Band gap, electron affinity and ionisation energy of films that contain aluminium

Below are 16 films that contain aluminium. For each, the band gap, electron affinity and ionisation energy are given. The values come from LAK calculations in VASP 6.6.1. A relaxation with r2SCAN preceded these calculations.

| crystal | crystal structure | film | band gap (eV) | electron affinity (eV) | ionisation energy (eV) |
|---|---|---|---|---|---|
| AlPO4(110) | C222_1 | 10.2 Å | 5.911 | 2.61 | 8.518 |
| TaAlO4(110) | I4_1md | 6.9 Å | 4.056 | 4.31 | 8.364 |
| Al4GeO8(001) | C2/m | 15.2 Å | 2.938 | 3.97 | 6.903 |
| AlAgO2(010) | Pna2_1 | 3.4 Å | 1.936 | 4.40 | 6.333 |
| Al2PN(11-20) | P3m1 | 3.5 Å | 3.188 | 2.81 | 6.000 |
| AlAs(10-10) | wurtzite | 3.5 Å | 2.971 | 2.90 | 5.869 |
| GaAlN2(11-20) | R3m | 9.4 Å | 2.570 | 3.30 | 5.869 |
| Al3GaInP5(11-20) | R3m | 5.9 Å | 1.003 | 4.82 | 5.822 |
| AlGaIn3P5(11-20) | R3m | 8.1 Å | 1.938 | 3.82 | 5.756 |
| Al2GaAs2P(11-20) | P3m1 | 7.9 Å | 1.738 | 3.95 | 5.688 |
| InAlN2(100) | Pna2_1 | 8.6 Å | 1.403 | 4.03 | 5.430 |
| AlIn2As3(010) | Imm2 | 18.9 Å | 1.444 | 3.81 | 5.253 |
| Al5SbAs2P2(010) | Imm2 | 8.1 Å | 1.112 | 4.00 | 5.108 |
| Al3AsPN(010) | Imm2 | 7.4 Å | 1.232 | 3.72 | 4.955 |
| Al2GaSb3(010) | Imm2 | 6.5 Å | 0.402 | 4.52 | 4.926 |
| AlGa2Sb2As(100) | Imm2 | 8.6 Å | 0.889 | 3.97 | 4.854 |

AlPO4(110) has the largest band gap in the table, 5.911 eV. Al2GaSb3(010) has the smallest band gap, 0.402 eV. There is a positive tendency. Where the band gap is larger, the ionisation energy is mostly higher too. Not every pair fits. For AlIn2As3(010) the band gap is 1.444 eV and the ionisation energy is 5.253 eV. For Al3GaInP5(11-20) they are 1.003 eV and 5.822 eV. The ionisation energy of AlIn2As3(010) is lower, although its band gap is larger. Likewise, the band gap of AlAs(10-10), 2.971 eV, is larger than that of AlAgO2(010), 1.936 eV. The ionisation energy of AlAs(10-10) is lower, however: 5.869 eV compared with 6.333 eV. Crystals that contain oxygen: 4 entries, mean band gap 3.710 eV. All others: mean band gap 1.657 eV.